### Computed lattice parameter c and Young's modulus for crystals of space group C222_1 that contain phosphorus

For 6 crystals of space group C222_1 that contain phosphorus, the lattice parameter c and Young's modulus were calculated in the unnamed code with PBEsol, and the table collects the results.

| crystal | c (Å) | Young's modulus (GPa) |
|---|---|---|
| GaPO4 | 6.954 | 48.57 |
| Ga2CuPSeS | 5.405 | 100.14 |
| AlGaInP3 | 5.586 | 106.91 |
| AlGa2AsP2 | 5.519 | 118.77 |
| AlPO4 | 7.091 | 46.56 |
| AlGaInSb2P | 6.034 | 77.53 |

At the top of the range in Young's modulus stood AlGa2AsP2 with 118.77 GPa, and at the bottom AlPO4 with 46.56 GPa. Where the Young's modulus was higher, the lattice parameter c was usually smaller. One exception was AlGaInP3: its Young's modulus was higher than that of Ga2CuPSeS (106.91 GPa against 100.14 GPa), yet its lattice parameter c was larger (5.586 Å against 5.405 Å).